We calculated the substitution energy and change in volume per atom for 17 zinc-doped crystals with PET-MAD-S 1.6+D3(BJ) in UPET 0.3.1, and the results are listed below.

```
crystal,crystal structure,defect,substitution energy (eV),change in volume (%)
GaAlAs2,Pmn2_1,"Zn-doped, cell of 32 atoms",0.53,-0.281
InCuTe2,I-42d,"Zn-doped, cell of 32 atoms",-0.42,0.985
SbI3,R-3,"Zn-doped, cell of 32 atoms",-0.47,-1.598
GaAl3As4,P-43m,"Zn-doped, cell of 32 atoms",0.55,-0.235
In4TeSe2S,P3m1,"Zn-doped, cell of 32 atoms",0.47,-1.408
Cd6SeS5,Cm,"Zn-doped, cell of 36 atoms",-0.33,-1.370
Al2Ga5As7,R3m,"Zn-doped, cell of 42 atoms",0.56,-0.222
AlInAs2,P-4m2,"Zn-doped, cell of 32 atoms",0.83,-0.366
GaInBiAs,R3m,"Zn-doped, cell of 28 atoms",0.27,-2.039
Cd2SeS,P3m1,"Zn-doped, cell of 32 atoms",-0.27,-1.505
CuAuO,Cmme,"Zn-doped, cell of 24 atoms",-1.26,-1.809
Al4Sb3As,P-43m,"Zn-doped, cell of 32 atoms",0.50,-0.267
CsRbAgSbCl6,F-43m,"Zn-doped, cell of 40 atoms",-1.13,-3.421
GaCuSe2,I-42d,"Zn-doped, cell of 40 atoms",-0.49,0.648
GaInSe2,Pm,"Zn-doped, cell of 32 atoms",0.23,-0.243
Na2LiSbO4,P-6m2,"Zn-doped, −1% biaxial strain in the (0001) plane, cell of 32 atoms",-0.66,0.997
InAs,Pa-3,"Zn-doped, cell of 32 atoms",0.42,-1.723
```

The largest change in volume per atom belongs to Zn-doped Na2LiSbO4 (0.997 %), and the smallest to Zn-doped CsRbAgSbCl6 (-3.421 %). For this set of crystals, there is no clear link between the substitution energy and the change in volume per atom. For these defect energies, the defects are neutral and the atoms are exchanged with the pure elements.